Films that contain zinc: calculated band gap, mean nearest-neighbour distance, electron affinity and ionisation energy

Using VASP, we computed the band gap, mean nearest-neighbour distance, electron affinity and ionisation energy of 15 films that contain zinc at the PBEsol level. The results are listed in the table.

```
crystal              crystal structure                     film  band gap (eV)  mean nearest-neighbour distance (Å)  electron affinity (eV)  ionisation energy (eV)
ZnCd4Te4Se(11-20)                  R3m                    4.5 Å          1.990                               2.6408                     3.5                    5.45
MgZn2HgS4(11-20)                  P3m1                    5.9 Å          2.201                               2.3308                     3.9                    6.10
ZnS(110)                             –   10 Å, S at the surface          2.400                               2.2778                     3.6                    6.01
Mg10Zn3Sn2O15(100)                   –  13 Å, Sn at the surface          0.884                               2.0337                     4.3                    5.20
Mg3ZnSe4(11-20)                   R-3m                    3.8 Å          2.828                               2.4598                     3.6                    6.38
ZnO(10-10)                           –    8 Å, O at the surface          0.981                               1.9032                     4.9                    5.85
ZnP2(001)                     P4_12_12                    4.6 Å          1.499                               2.2151                     3.6                    5.05
ZnCdTe2(110)                         –   9 Å, Te at the surface          1.609                               2.6420                     3.6                    5.26
Mg3Zn2HgO6(100)                     C2                   14.7 Å          1.179                               1.9642                     4.7                    5.90
TiZnO3(0001)                       R-3                    4.6 Å          2.771                               1.8817                     3.3                    6.03
Zn4SeS3(010)                        Cm                    9.6 Å          2.424                               2.2956                     3.6                    6.01
ZnHgSe2(11-20)                     R3m                    6.2 Å          1.161                               2.4566                     4.4                    5.52
Mg2Zn5Cd3O10(11-20)                  –   8 Å, Mg at the surface          1.147                               1.9622                     4.5                    5.63
Zn3Te2Se(11-20)                   P3m1                    4.2 Å          2.402                               2.4678                     3.1                    5.50
CaZnCdSb2(11-20)                  P3m1                    9.1 Å          0.702                               2.8071                     3.4                    4.08
```

In general, the ionisation energy increases with the band gap, so that a larger band gap mostly goes along with a higher ionisation energy. This trend is not without exceptions. ZnCdTe2(110) has a larger band gap than ZnO(10-10) (1.609 eV against 0.981 eV), yet its ionisation energy is lower (5.26 eV against 5.85 eV).

The same kind of exception also holds for Zn3Te2Se(11-20) and Mg3Zn2HgO6(100), where the band gap of Zn3Te2Se(11-20) (2.402 eV) is larger than that of Mg3Zn2HgO6(100) (1.179 eV), although the ionisation energy of Zn3Te2Se(11-20) (5.50 eV) is lower than the 5.90 eV of Mg3Zn2HgO6(100). The largest band gap in the table belongs to Mg3ZnSe4(11-20) (2.828 eV) and the smallest band gap to CaZnCdSb2(11-20) (0.702 eV). The mean band gap is 2.342 eV among the 3 crystals that contain sulfur and 1.596 eV among the remaining ones.